Calculated ionisation energy, mean nearest-neighbour distance, surface energy and band gap of films with (010) faces

This memo covers 19 films with (010) faces. Their ionisation energy, mean nearest-neighbour distance, surface energy and band gap were calculated with VASP using PBEsol, and the results are tabulated below.

```
crystal	crystal structure	film	ionisation energy (eV)	mean nearest-neighbour distance (Å)	surface energy (J/m²)	band gap (eV)
CsGaSe3(010)	P2_1/c	12.8 Å	4.3	2.63	0.107	1.849
BiSbSe3(010)	Cc	14.9 Å	4.8	2.68	0.183	0.655
Ag2Se(010)	Cmcm	3.9 Å	5.2	2.49	0.184	1.363
Sn2Pb3Te3Se2(010)	Imm2	12.5 Å	4.2	2.94	0.191	0.544
GeSnS2(010)	Cm	7.8 Å	4.7	2.49	0.229	0.826
Bi3SbTe3Se3(010)	Cm	4.2 Å	4.9	2.70	0.295	1.323
PbSnS2(010)	Amm2	10.2 Å	4.8	2.59	0.439	0.832
Al4Sb3As(010)	Cm	4.3 Å	5.3	2.52	0.546	1.455
Li4SiGeO6(010)	Cm	14.2 Å	6.0	1.75	0.603	4.138
Al2GaIn2As5(010)	Cm	8.3 Å	5.1	2.48	0.642	1.039
TaVCdO6(010)	Cm	7.4 Å	6.8	1.83	0.777	2.393
Al3AsPN(010)	Imm2	7.4 Å	4.7	2.12	0.813	0.663
Al3AsP2(010)	Imm2	11.7 Å	5.5	2.36	0.982	0.955
Y2O3(010)	Pccn	6.1 Å	5.7	2.20	1.033	2.675
HfZn2SnO6(010)	P2_1/c	10.7 Å	6.4	1.98	1.188	1.787
ZrHfO4(010)	Pc	10.1 Å	7.1	2.05	1.888	3.443
OsP2(010)	Pnnm	8.8 Å	5.2	2.25	2.164	0.000
ZnSiN2(010)	Pna2_1	9.4 Å	6.1	1.78	2.187	2.509
GaAl3N4(010)	Cm	7.8 Å	5.7	1.85	2.289	2.453
```

Li4SiGeO6(010) shows the largest band gap in the table, at 4.138 eV, whilst OsP2(010) shows the smallest, at 0.000 eV. The data suggest that the band gap is generally larger for crystals with a higher ionisation energy. Compare OsP2(010) with CsGaSe3(010): ionisation energy 5.2 eV against 4.3 eV, band gap 0.000 eV against 1.849 eV. Here the higher ionisation energy comes with a smaller band gap, contrary to the tendency.